**Calculated maximum atomic spin moment and substitution energy of zinc-doped crystals**

Below are 14 zinc-doped crystals with their maximum atomic spin moment and substitution energy. All values come from PBE calculations run in the unnamed code.

\begin{tabular}{lrrrr}
\hline
crystal & crystal structure & defect & max. spin moment of an atom (μB) & substitution energy (eV) \\
\hline
MnS & I-4m2 & Zn-doped, cell of 32 atoms & 3.868 & -0.2 \\
MnCuAs & Pnma & Zn-doped, cell of 24 atoms & 3.511 & 0.3 \\
Fe4Co3Ni & Im-3m & Zn-doped, cell of 32 atoms & 2.774 & 0.2 \\
Fe3CoNi2 & Pmmm & Zn-doped, cell of 36 atoms & 2.643 & 0.1 \\
Ni3Pt2 & C2/m & Zn-doped, cell of 30 atoms & 0.744 & -0.7 \\
Ti2MnOs & Heusler & Zn-doped, cell of 32 atoms & 0.481 & 0.2 \\
TaCo2 & cubic Laves & Zn-doped, cell of 24 atoms & 0.204 & 0.4 \\
GaInO3 & C2/m & Zn-doped, cell of 30 atoms & 0.195 & 2.9 \\
ScAlMgO4 & R3m & Zn-doped, cell of 28 atoms & 0.192 & 5.5 \\
YGa2N3 & P3m1 & Zn-doped, cell of 24 atoms & 0.162 & 2.2 \\
Al2GaInO6 & Cm & Zn-doped, cell of 30 atoms & 0.126 & 5.5 \\
Mg3BN3 & P6\_3/mmc & Zn-doped, cell of 56 atoms & 0.110 & 3.6 \\
Al3GaO6 & Cm & Zn-doped, cell of 40 atoms & 0.096 & 3.0 \\
ScPO4 & I-4 & Zn-doped, cell of 24 atoms & 0.087 & 7.5 \\
\hline
\end{tabular}

The substitution energy mostly runs against the maximum atomic spin moment. A crystal whose maximum atomic spin moment is larger usually has a lower substitution energy. An exception appears with Zn-doped MnCuAs, whose maximum atomic spin moment of 3.511 μB exceeds that of Zn-doped Ni3Pt2 (0.744 μB). Its substitution energy, 0.3 eV, is nevertheless higher than that of Zn-doped Ni3Pt2, −0.7 eV.

A further case is Zn-doped ScAlMgO4 against Zn-doped Al3GaO6: maximum atomic spin moment of 0.192 μB for Zn-doped ScAlMgO4 and 0.096 μB for Zn-doped Al3GaO6, so Zn-doped ScAlMgO4 has the larger maximum atomic spin moment, whereas the substitution energy of Zn-doped ScAlMgO4 is higher (5.5 eV against 3.0 eV). The mean substitution energy is 4.9 eV for the 5 crystals that contain oxygen and 0.7 eV for all others. Energies of the neutral defects here are computed for atoms taken from or given to the pure elements.